Computed minimum direct gap, effective electron mass and effective hole mass for a set of crystals that contain sulfur

Here the calculated minimum direct gap, effective electron mass and effective hole mass are shown for 17 crystals that contain sulfur. The values come from HSE06 calculations carried out in VASP. Unlike the other columns, the mean atomic mass needs no calculation, since it is fixed by the formula alone.

| crystal | minimum direct gap (eV) | electron mass (mₑ) | hole mass (mₑ) | mean atomic mass (u) |
|---|---|---|---|---|
| ZnBeS2 (Pmc2_1) | 4.5 | 0.377 | 0.58 | 35 |
| Li2InBS4 (I-4) | 4.2 | 0.420 | 0.70 | 33 |
| SrAlGaS4 (P4/nbm) | 4.1 | 0.384 | 0.86 | 45 |
| CuCSN (R3m) | 3.7 | 0.507 | 0.70 | 30 |
| ZnS (R3m) | 3.3 | 0.197 | 0.44 | 49 |
| MgZn2CdS4 (I-42m) | 3.2 | 0.212 | 0.48 | 49 |
| NaInS2 (I-42d) | 3.1 | 0.296 | 0.74 | 50 |
| AlAgSeS (I2_12_12_1) | 2.7 | 0.205 | 1.03 | 61 |
| ScInS2 (P6_3/mmc) | 2.2 | 0.400 | 0.29 | 56 |
| GaCuS2 (I-42d) | 2.2 | 0.196 | 0.50 | 49 |
| GaCd2AgS4 (I-42m) | 2.1 | 0.178 | 0.59 | 66 |
| HfS2 (P4_2/nmc) | 1.6 | 0.445 | 0.42 | 81 |
| GaInCu2S4 (I-42m) | 1.5 | 0.174 | 0.44 | 55 |
| CdCu2SnS4 (I-42m) | 1.2 | 0.156 | 0.38 | 61 |
| Ba2Ca2BiAsS (I4mm) | 1.0 | 0.256 | 0.29 | 96 |
| ZnCd3TeSe2S (Amm2) | 0.9 | 0.124 | 0.28 | 90 |
| CdHgSeS (P3m1) | 0.8 | 0.076 | 0.21 | 106 |

The largest minimum direct gap in the table belongs to ZnBeS2 (4.5 eV), and the smallest to CdHgSeS (0.8 eV). Across most of the table, the crystals with a higher mean atomic mass are the ones with a smaller minimum direct gap. This does not hold for AlAgSeS and GaInCu2S4. Although AlAgSeS has the higher mean atomic mass of the two (61 u against 55 u), its minimum direct gap is larger, at 2.7 eV against 1.5 eV. The 3 crystals that contain selenium have a mean minimum direct gap of 1.5 eV, against 2.7 eV for the rest.